The values in this table are bulk modulus and elastic constant C11 for 8 crystals of space group P3m1, calculated in MACE at the MACE-MPA-0 level.

```
crystal    bulk modulus (GPa)  C11 (GPa)
HfTa2NbN4               329.1      614.3
TaCrWN3                 286.6      477.7
CoCuAg                  122.5      217.9
MgCdCoO3                105.7      144.8
GaCuSO                   81.2      101.2
BaCd2SbP                 43.8       73.7
Cd6SeS5                  48.8       68.3
MgCd3Te4                 33.2       49.8
```

Looking at the bulk modulus, the range runs from 33.2 GPa for MgCd3Te4 up to 329.1 GPa for HfTa2NbN4. The elastic constant C11 and the bulk modulus broadly move together here. A higher elastic constant C11 usually means a higher bulk modulus, though not in every case. BaCd2SbP goes against this. Its elastic constant C11 is higher than that of Cd6SeS5 (73.7 GPa against 68.3 GPa), yet its bulk modulus is lower (43.8 GPa against 48.8 GPa). The 4 crystals that contain cadmium have a mean bulk modulus of 57.9 GPa, while the rest average 204.9 GPa. These calculations do not show which of the crystals can be made in practice, and some are known only on paper.